Table 1 lists the density of states at the Fermi level, lattice parameter c and mean nearest-neighbour distance of 6 crystals of the WC type. I calculated all values with r2SCAN in VASP.

| crystal | DOS at the Fermi level (states/eV per atom) | c (Å) | mean nearest-neighbour distance (Å) |
|---|---|---|---|
| VN | 0.10 | 2.641 | 2.06 |
| TaN | 0.03 | 2.889 | 2.23 |
| HfN | 0.87 | 2.884 | 2.29 |
| NiAg | 0.89 | 4.392 | 2.69 |
| AgAu | 0.29 | 4.784 | 2.90 |
| YNb | 1.01 | 5.269 | 3.22 |

I find the highest density of states at the Fermi level for YNb (1.01 states/eV per atom) and the lowest density of states at the Fermi level for TaN (0.03 states/eV per atom). On the whole, the density of states at the Fermi level rises with the mean nearest-neighbour distance: where the mean nearest-neighbour distance is larger, the density of states at the Fermi level is mostly higher too.

The trend breaks down for TaN relative to VN. Its mean nearest-neighbour distance is larger, at 2.23 Å against 2.06 Å, but its density of states at the Fermi level is lower, at 0.03 states/eV per atom against 0.10 states/eV per atom. I find a mean density of states at the Fermi level of 0.33 states/eV per atom for the 3 crystals that contain nitrogen, and of 0.73 states/eV per atom for the rest.